## Comparison of crystals of three elements by density and volume per atom

The density and volume per atom of 9 crystals of three elements follow, all computed in MACE 0.3.16 with MACE-MPA-0.

\begin{tabular}{lrr}
\hline
crystal & density (g/cm³) & volume per atom (Å³) \\
\hline
CaHfO3 (Pnma) & 6.8 & 12.93 \\
NbSb2O3 (P4/mmm) & 6.9 & 15.34 \\
LiTiSe2 (P-3m1) & 4.7 & 18.62 \\
Si3GeO8 (Fmm2) & 2.1 & 18.75 \\
Ta2NbN3 (P-62m) & 12.3 & 11.21 \\
NbSb5O6 (I4/mmm) & 6.6 & 16.76 \\
Ir3Ru4Re (P3m1) & 17.0 & 14.21 \\
GaB2As3 (P3m1) & 5.3 & 16.64 \\
Cu2Ag3Pt2 (I4/mmm) & 12.8 & 15.53 \\
\hline
\end{tabular}

- The volume per atom is largest for Si3GeO8, at 18.75 Å³, and smallest for Ta2NbN3, at 11.21 Å³.
- Across the table, volumes per atom and densities mostly move in opposite directions.
- Exceptions exist, among them Cu2Ag3Pt2 and CaHfO3. The volume per atom of Cu2Ag3Pt2 is larger (15.53 Å³ versus 12.93 Å³), while its density is higher (12.8 g/cm³ versus 6.8 g/cm³).
- Cu2Ag3Pt2 has the larger volume per atom but is still denser than CaHfO3. Its atoms are heavier on average, 120 u against 53 u. Density is mean atomic mass over volume per atom, so the heavier atoms account for the difference.
- Ir3Ru4Re and Ta2NbN3 likewise go against the tendency. The volume per atom of Ir3Ru4Re is larger (14.21 Å³ against 11.21 Å³), while its density is higher (17.0 g/cm³ against 12.3 g/cm³ for Ta2NbN3).
- The mean atomic mass explains why Ir3Ru4Re is denser than Ta2NbN3 despite its larger volume per atom. It reaches 146 u for Ir3Ru4Re and only 83 u for Ta2NbN3. Density is this mass divided by the volume per atom, so the mass difference decides the result.